## Calculated band gap on the k-point mesh and maximum atomic spin moment of crystals that contain thallium

Calculations with r2SCAN in VASP gave the band gap on the k-point mesh and maximum atomic spin moment of 14 crystals that contain thallium. The table shows the results. These calculations start from structures relaxed beforehand with PBE+U. Zero stands for any gap under 0.1 eV. Unlike the other columns, the mean atomic mass is not computed. It is fixed by the formula.

```
crystal,gap on the k-point mesh (eV),max. spin moment of an atom (μB),mean atomic mass (u)
Mn2Tl2O5 (Cmc2_1),0.00,4.52,67
TlFeNiO4 (Pnma),0.00,4.12,55
VTl2SiO5 (P4/nmm),0.00,1.00,63
Tl3Ni2O4 (Fddd),0.00,1.68,88
SrV2TlO6 (P4/mmm),0.00,0.75,49
VTl2O2F (C2/m),0.00,1.77,85
MnTlAg2F7 (Imma),0.14,4.48,55
TlFe3O6 (P2/c),0.49,4.06,47
Ti2VTl6F18 (P-3m1),0.76,0.98,64
VTlCdF6 (P4_2nm),1.11,1.86,54
SrMnTlO4 (P2_12_12_1),1.50,1.73,59
YTlNi2F8 (I422),1.89,1.77,47
Mn2Tl3F7 (I4/mmm),2.49,4.59,71
HfTlNiF7 (Cmcm),3.06,1.79,57
```

The smallest maximum atomic spin moment belongs to SrV2TlO6 (0.75 μB). The largest belongs to Mn2Tl3F7 (4.59 μB). We find no clear link between the band gap on the k-point mesh and the maximum atomic spin moment here. The 5 crystals that contain vanadium have a mean maximum atomic spin moment of 1.27 μB. The others have a mean of 3.19 μB.